**Crystals of four elements: effective hole mass, minimum direct gap and effective electron mass**

The following table gives effective hole mass, minimum direct gap and effective electron mass for 15 crystals of four elements, as calculated by GPAW at the PW91 level. Structure relaxation was carried out with PBEsol prior to the calculations reported here. Mean atomic mass is derived from the formula, not from the calculations.

| crystal | mean atomic mass (u) | hole mass (mₑ) | minimum direct gap (eV) | electron mass (mₑ) |
|---|---|---|---|---|
| Na2Mg2CS (P4mm) | 23.11 | 0.960 | 0.92 | 0.18 |
| Mg2SiGeN4 (P2_1) | 25.67 | 1.620 | 3.68 | 0.31 |
| MgTeH2O5 (C2/c) | 25.99 | 2.783 | 2.52 | 0.53 |
| ScInSi2O7 (C2) | 29.81 | 2.314 | 3.71 | 0.54 |
| SiPbB2O6 (R-3) | 35.29 | 1.457 | 4.78 | 1.38 |
| Al3InSn2O8 (Cm) | 40.08 | 1.044 | 1.69 | 0.33 |
| Li2NbBiO6 (R3) | 41.18 | 2.124 | 1.69 | 0.65 |
| AlGaIn2O6 (P-6m2) | 42.23 | 1.818 | 2.19 | 0.24 |
| CaZnCd2O4 (Amm2) | 49.28 | 0.462 | 0.61 | 0.16 |
| YGa2InN4 (P3m1) | 49.90 | 0.661 | 0.83 | 0.14 |
| Al4Ga4As5P3 (Pm) | 53.40 | 0.239 | 1.10 | 0.15 |
| SrLaInO4 (I4mm) | 57.91 | 0.726 | 3.74 | 0.77 |
| Ba2TiPbO6 (P4/mmm) | 62.57 | 1.239 | 1.28 | 0.30 |
| HfSnSe2S2 (C2) | 86.54 | 0.823 | 1.12 | 0.61 |
| Mg3PbTe2Se2 (Cm) | 86.66 | 0.686 | 2.13 | 0.26 |

The largest value of minimum direct gap belongs to SiPbB2O6 (4.78 eV), the smallest to CaZnCd2O4 (0.61 eV). In most cases, the larger the minimum direct gap, the larger the effective electron mass. One exception: minimum direct gap is 2.19 eV for AlGaIn2O6 and 1.12 eV for HfSnSe2S2, while effective electron mass is 0.24 mₑ for AlGaIn2O6 and 0.61 mₑ for HfSnSe2S2, so the effective electron mass of AlGaIn2O6 is smaller despite its larger minimum direct gap. Another case: Mg2SiGeN4 has a larger minimum direct gap than Li2NbBiO6 (3.68 eV vs. 1.69 eV), while the effective electron mass of Mg2SiGeN4 (0.31 mₑ) is smaller than that of Li2NbBiO6 (0.65 mₑ). The 3 crystals that contain silicon have a mean minimum direct gap of 4.06 eV. For the others, the mean is 1.65 eV.